## Point defects in crystals that contain scandium and their defect formation energy, outward shift of the neighbours and maximum atomic spin moment

For 9 point defects in crystals that contain scandium, the defect formation energy, outward shift of the neighbours and maximum atomic spin moment were calculated with PBEsol, using VASP. The results are given in the following table.

| crystal | crystal structure | defect | defect formation energy (eV) | mean outward shift of neighbours (Å) | max. spin moment of an atom (μB) |
|---|---|---|---|---|---|
| YScFe4 | F-43m | Y vacancy, cell of 23 atoms | 3.088 | -0.08 | 1.8 |
| ScCoTe | P-43m | Co-on-Sc antisite (4-fold site), cell of 24 atoms | 2.674 | -0.07 | 1.6 |
| ScInCo6N2 | P4/mmm | N vacancy, cell of 39 atoms | 0.985 | -0.01 | 1.0 |
| YScSi2O7 | C2 | Si vacancy, cell of 32 atoms | 13.155 | -0.09 | 0.5 |
| ScAl2InN4 | P3m1 | In vacancy, cell of 31 atoms | 6.045 | 0.09 | 0.5 |
| ScGa2InO6 | R3 | Ga vacancy (site 1 of 2), cell of 39 atoms | 8.944 | 0.21 | 0.3 |
| ScNbSi2O8 | I-4m2 | Nb-on-Si antisite (site 2 of 2), cell of 36 atoms | 3.274 | 0.17 | 0.2 |
| Sc4In3N7 | R3m | Sc vacancy (site 3 of 4), cell of 41 atoms | 9.285 | 0.16 | 0.2 |
| Sc2AlGaN4 | I-4 | Sc vacancy (site 2 of 2), cell of 31 atoms | 9.222 | 0.42 | 0.2 |

- The outward shift of the neighbours was largest for the Sc vacancy in Sc2AlGaN4, at 0.42 Å, and smallest for the Si vacancy in YScSi2O7, at -0.09 Å.
- The outward shift of the neighbours and the maximum atomic spin moment tended to move in opposite directions: where the outward shift of the neighbours was larger, the maximum atomic spin moment was usually smaller.
- This did not hold for the Co-on-Sc antisite in ScCoTe and the Si vacancy in YScSi2O7. The outward shift of the neighbours of the Co-on-Sc antisite in ScCoTe, -0.07 Å, exceeded that of the Si vacancy in YScSi2O7, -0.09 Å, but the maximum atomic spin moment of the Co-on-Sc antisite in ScCoTe was larger, at 1.6 μB against 0.5 μB.
- Another exception involved the Ga vacancy in ScGa2InO6 and the Sc vacancy in Sc4In3N7. Although the Ga vacancy in ScGa2InO6 had the larger outward shift of the neighbours, at 0.21 Å against 0.16 Å for the Sc vacancy in Sc4In3N7, its maximum atomic spin moment of 0.3 μB was larger than the 0.2 μB found for the Sc vacancy in Sc4In3N7.

Only neutral defects were considered, and the pure elements served as the reservoir for exchanged atoms.